Calculated electron affinity and mean nearest-neighbour distance for films that contain phosphorus

This table covers 8 films that contain phosphorus. It gives their electron affinity and mean nearest-neighbour distance, calculated with PBE. The program was Quantum ESPRESSO.

\begin{tabular}{lrrrr}
\hline
crystal & crystal structure & film & electron affinity (eV) & mean nearest-neighbour distance (Å) \\
\hline
B4PN3(010) & Cm & 4.1 Å & 5.763 & 1.5636 \\
B2PN(11-20) & P3m1 & 4.3 Å & 5.221 & 1.5999 \\
BP(110) & zinc blende & 8.0 Å & 5.126 & 1.9285 \\
AlGa2B2P5(11-20) & R3m & 7.2 Å & 4.377 & 2.1359 \\
Al2GaInP4(010) & Cm & 4.0 Å & 3.695 & 2.3337 \\
AlInP2(11-20) & R3m & 4.0 Å & 3.667 & 2.3650 \\
Al3As2P(110) & – & 12 Å, P at the surface & 4.348 & 2.4187 \\
InP(10-10) & wurtzite & 14.6 Å & 4.311 & 2.5498 \\
\hline
\end{tabular}

The mean nearest-neighbour distance and the electron affinity tend to move in opposite directions. A larger mean nearest-neighbour distance usually comes with a smaller electron affinity. An exception: Al3As2P(110) has a larger mean nearest-neighbour distance than Al2GaInP4(010) (2.4187 Å against 2.3337 Å). Its electron affinity is larger all the same (4.348 eV against 3.695 eV). InP(10-10) and AlInP2(11-20) form a further exception. With 2.5498 Å, InP(10-10) has a larger mean nearest-neighbour distance than AlInP2(11-20) with 2.3650 Å. But the electron affinity of InP(10-10) is larger: 4.311 eV for InP(10-10), 3.667 eV for AlInP2(11-20). Of all entries, B4PN3(010) has the largest electron affinity: 5.763 eV. At the other end is AlInP2(11-20), with 3.667 eV. Crystals that contain boron: 4 entries, mean electron affinity 5.122 eV. All others: mean electron affinity 4.005 eV.